For 8 crystals of space group Pmc2_1 that contain nitrogen we have calculated the lattice parameter c, band gap and mean nearest-neighbour distance with PBE, using Quantum ESPRESSO, and the results are collected in the following table.

| crystal | c (Å) | band gap (eV) | mean nearest-neighbour distance (Å) |
|---|---|---|---|
| Ga3AlN4 | 5.20 | 2.2 | 1.935 |
| Ta2NbN3 | 5.23 | 0.0 | 2.086 |
| YGaN2 | 5.28 | 1.2 | 2.043 |
| ZrHfNb2N4 | 5.30 | 0.0 | 2.228 |
| InAlN2 | 5.42 | 1.2 | 1.973 |
| AlIn3N4 | 5.60 | 0.3 | 2.041 |
| Al2PN | 5.65 | 0.6 | 2.039 |
| TaNbN2 | 5.68 | 0.0 | 2.054 |

The band gap tends to run against the mean nearest-neighbour distance. Crystals whose mean nearest-neighbour distance is larger mostly show a smaller band gap, though not in every case. One departure from the rule is found in YGaN2, whose mean nearest-neighbour distance of 2.043 Å is larger than the 2.039 Å of Al2PN, while its band gap of 1.2 eV is larger than the 0.6 eV of Al2PN. The 3 crystals that contain niobium have a mean band gap of 0.0 eV, the others one of 1.1 eV.